Distance to the site's neighbours and change in volume per atom of point defects in crystals that contain rhodium

Here we have 11 point defects in crystals that contain rhodium, and the table gives their distance to the site's neighbours and change in volume per atom as we calculate them with SevenNet-l3i5 in SevenNet 0.13.0.

| crystal | crystal structure | defect | mean distance to neighbours (Å) | change in volume (%) |
|---|---|---|---|---|
| Pt2Rh | CdI2 type | 11.1% Pd, +1.5% biaxial strain in the (0001) plane | 2.797 | 0.0 |
| LaRhSi3 | I4mm | 11.1% Pd | 2.443 | 0.2 |
| Pt3Rh | Cu3Au type | 16.7% Pd | 2.788 | -0.2 |
| Cr3Rh | Pm-3n | Mn-doped, cell of 32 atoms | 2.686 | -0.1 |
| Al5Rh2Ru3 | C2/m | 10% Sn | 2.663 | 3.0 |
| RhRu3 | P-6m2 | 8.33% Au, −0.5% biaxial strain in the (0001) plane | 2.734 | 1.7 |
| BaRh2 | cubic Laves | La-doped, cell of 24 atoms | 3.269 | -1.2 |
| Al4CuRh | I422 | Sn-doped, cell of 24 atoms | 3.043 | 2.1 |
| RhRu7 | P-6m2 | 14.3% Mn | 2.738 | 0.9 |
| VRh | P4/mmm | W-doped, cell of 32 atoms | 2.705 | 0.6 |
| Co7Rh3 | P3m1 | 4.76% Fe | 2.548 | 0.1 |

La-doped BaRh2 has the largest distance to the site's neighbours in the table, 3.269 Å, and LaRhSi3 with 11.1% Pd has the smallest, 2.443 Å. We find no clear link between change in volume per atom and distance to the site's neighbours across this table.